## Crystals of three elements: densities of states near the Fermi level

The table below lists the densities of states near the Fermi level of 8 crystals of three elements, which we calculate with r2SCAN in VASP 6.6.1. Before these calculations, the crystal structures are relaxed with PBE. The column for mean atomic mass comes from the formula alone and not from the calculations.

| crystal | mean atomic mass (u) | DOS within 0.2 eV of the Fermi level (states/eV per atom) |
|---|---|---|
| V6CoNi (Pm-3) | 52.91 | 1.0 |
| VMoN2 (P-6m2) | 43.73 | 0.5 |
| Zn6AlBi (R-3m) | 78.53 | 0.3 |
| WMoS6 (P4mm) | 59.02 | 0.2 |
| GdB2C2 (P4/mbm) | 40.58 | 0.2 |
| Zr2TiC3 (Immm) | 44.39 | 0.1 |
| InBAs2 (R3m) | 68.87 | 0.1 |
| MgGa2P2 (R-3m) | 45.14 | 0.1 |

The mean atomic mass hardly separates VMoN2 (43.73 u) from Zr2TiC3 (44.39 u), yet their density of states near the Fermi level does: 0.5 states/eV per atom against 0.1 states/eV per atom. We find no clear connection between the mean atomic mass and the density of states near the Fermi level of these crystals.